**Crystals that contain oxygen, minimum direct gaps**

For 13 crystals that contain oxygen I calculated the minimum direct gaps with mBJ, running the calculations in VASP. The table lists the results. Before these calculations, the crystal structures were relaxed with LDA. Note on the mean atomic mass: it is derived from the formula, not from the calculations.

```
crystal,minimum direct gap (eV),mean atomic mass (u)
MgSiO3 (R-3),8.48,20.1
Al2O3 (R-3c),8.14,20.4
Al2O3 (R-3),8.06,20.4
SiSnCO6 (P2),5.22,28.3
Zn2Al3GaO8 (Cm),4.02,29.2
Li2ZrMoO6 (R-3),3.03,29.7
Mg2Zn3O5 (Cm),3.41,32.5
ZrHfSi2O8 (I-4m2),6.26,37.8
SrTi2SnO6 (Fm-3m),1.85,39.8
Mg4CdHgO6 (P2/m),2.74,42.2
HfSiSnO6 (P2),6.23,46.8
ScTlO2 (R-3m),1.45,70.3
HfSnPb2O6 (P4/mmm),3.67,80.8
```

As a rule, the minimum direct gap is smaller where the mean atomic mass is higher, though not in every case. Compare HfSiSnO6 with Li2ZrMoO6. With 46.8 u against 29.7 u, HfSiSnO6 has a higher mean atomic mass, yet its minimum direct gap of 6.23 eV is larger than the 3.03 eV of Li2ZrMoO6. HfSnPb2O6 is a further exception when compared with SrTi2SnO6. Its mean atomic mass of 80.8 u is higher than the 39.8 u of SrTi2SnO6, and still its minimum direct gap of 3.67 eV is larger than the 1.85 eV of SrTi2SnO6. In this table MgSiO3 reaches the largest minimum direct gap, 8.48 eV, while ScTlO2 has the smallest minimum direct gap, 1.45 eV.